**The formation energy, density and lattice parameter a of crystals of space group P2/m that contain copper**

The following table summarises calculated formation energy, density and lattice parameter a for 12 crystals of space group P2/m that contain copper, obtained with LDA in SIESTA. Unlike the other columns, the mean atomic mass does not come from the calculations. It is fixed by the formula of each crystal.

| crystal | formation energy (eV/atom) | density (g/cm³) | mean atomic mass (u) | a (Å) |
|---|---|---|---|---|
| Co4NiCu2Ir | 0.155 | 11.7 | 77 | 4.2791 |
| Co4NiCu2Pt | 0.115 | 11.6 | 77 | 4.2634 |
| Co2CuAg3 | 0.407 | 10.4 | 84 | 4.7101 |
| Co4NiCu2Ru | 0.196 | 10.1 | 65 | 4.2989 |
| CoNi2Cu | 0.085 | 9.8 | 60 | 4.2445 |
| Cu3PtSn4 | −0.122 | 9.7 | 108 | 5.0753 |
| In2NiCu | −0.107 | 8.6 | 88 | 5.2519 |
| GaCd4CuO6 | −1.338 | 8.2 | 57 | 5.6496 |
| CuWSe4 | −0.094 | 7.8 | 94 | 5.4293 |
| Al6Cu4IrRu | −0.275 | 7.2 | 59 | 4.9362 |
| Ti3Al2Cu | −0.308 | 4.9 | 44 | 4.7983 |
| Mg4GaCuO6 | −2.523 | 4.8 | 27 | 5.1915 |

In these crystals, a larger lattice parameter a generally goes along with a lower density. Comparing In2NiCu with Ti3Al2Cu shows a departure from the tendency: In2NiCu has the larger lattice parameter a (5.2519 Å versus 4.7983 Å) but the higher density (8.6 g/cm³ versus 4.9 g/cm³). Another such case concerns GaCd4CuO6 and Mg4GaCuO6. Of the two, GaCd4CuO6 has the larger lattice parameter a, 5.6496 Å as opposed to 5.1915 Å. Even so, its density is higher, with 8.2 g/cm³ for GaCd4CuO6 and 4.8 g/cm³ for Mg4GaCuO6. Averaged over the 5 crystals that contain cobalt, the lattice parameter a is 4.3592 Å, compared with 5.1903 Å for the others. The lattice parameter a ranges from 4.2445 Å for CoNi2Cu to 5.6496 Å for GaCd4CuO6.